Results for crystals of two elements: density and volume per atom

This section reports density and volume per atom of 19 crystals of two elements, computed with r2SCAN+rVV10 in VASP. Unlike the other columns, the mean atomic mass is obtained from the formula and not computed.

<table>
<tr><th>crystal</th><th>density (g/cm³)</th><th>mean atomic mass (u)</th><th>volume per atom (Å³)</th></tr>
<tr><td>MoSi2 (Pn-3m)</td><td>3.3</td><td>50.7</td><td>25.9</td></tr>
<tr><td>In3Se (Cu3Au type)</td><td>6.7</td><td>105.9</td><td>26.2</td></tr>
<tr><td>Ga3Se (Cu3Au type)</td><td>5.9</td><td>72.0</td><td>20.3</td></tr>
<tr><td>ScSi (rock salt)</td><td>3.0</td><td>36.5</td><td>20.4</td></tr>
<tr><td>SnSe2 (CdI2 type)</td><td>5.8</td><td>92.2</td><td>26.5</td></tr>
<tr><td>InPd (rock salt)</td><td>9.2</td><td>110.6</td><td>19.9</td></tr>
<tr><td>TiTe2 (CdI2 type)</td><td>6.1</td><td>101.0</td><td>27.4</td></tr>
<tr><td>SbAs (R3m)</td><td>6.3</td><td>98.3</td><td>25.9</td></tr>
<tr><td>PbSe2 (fluorite)</td><td>7.0</td><td>121.7</td><td>29.0</td></tr>
<tr><td>ZrSe2 (CdI2 type)</td><td>5.4</td><td>83.1</td><td>25.7</td></tr>
<tr><td>NaF (rock salt)</td><td>3.0</td><td>21.0</td><td>11.8</td></tr>
<tr><td>WSe2 (P6_3/mmc)</td><td>9.1</td><td>113.9</td><td>20.8</td></tr>
<tr><td>Ta2H (C222)</td><td>15.6</td><td>121.0</td><td>12.9</td></tr>
<tr><td>H4C (P-42_1c)</td><td>0.6</td><td>3.2</td><td>8.9</td></tr>
<tr><td>MoTe2 (P-6m2)</td><td>6.8</td><td>117.0</td><td>28.4</td></tr>
<tr><td>BaTe (rock salt)</td><td>5.0</td><td>132.5</td><td>43.8</td></tr>
<tr><td>InSb (I-4m2)</td><td>7.2</td><td>118.3</td><td>27.2</td></tr>
<tr><td>SiC (wurtzite)</td><td>3.2</td><td>20.0</td><td>10.3</td></tr>
<tr><td>PbS2 (R3m)</td><td>6.5</td><td>90.4</td><td>22.9</td></tr>
</table>

The largest volume per atom in the table belongs to BaTe (43.8 Å³), the smallest to H4C (8.9 Å³). The mean atomic mass and the volume per atom broadly rise together: a higher mean atomic mass usually comes with a larger volume per atom.

The tendency does not hold for Ta2H compared with SnSe2. With a higher mean atomic mass (121.0 u, against 92.2 u for SnSe2), Ta2H has a smaller volume per atom, 12.9 Å³ against 26.5 Å³. Another case: with mean atomic mass values of 110.6 u for InPd and 50.7 u for MoSi2, InPd has the higher mean atomic mass, while its volume per atom of 19.9 Å³ is smaller than the value of 25.9 Å³ found for MoSi2. For the 3 crystals in the table that contain tellurium, the volume per atom averages 33.2 Å³. The remaining crystals average 20.9 Å³. A similar mean atomic mass does not imply a similar volume per atom: PbSe2 and Ta2H have mean atomic masses of 121.7 u and 121.0 u, but volumes per atom of 29.0 Å³ and 12.9 Å³.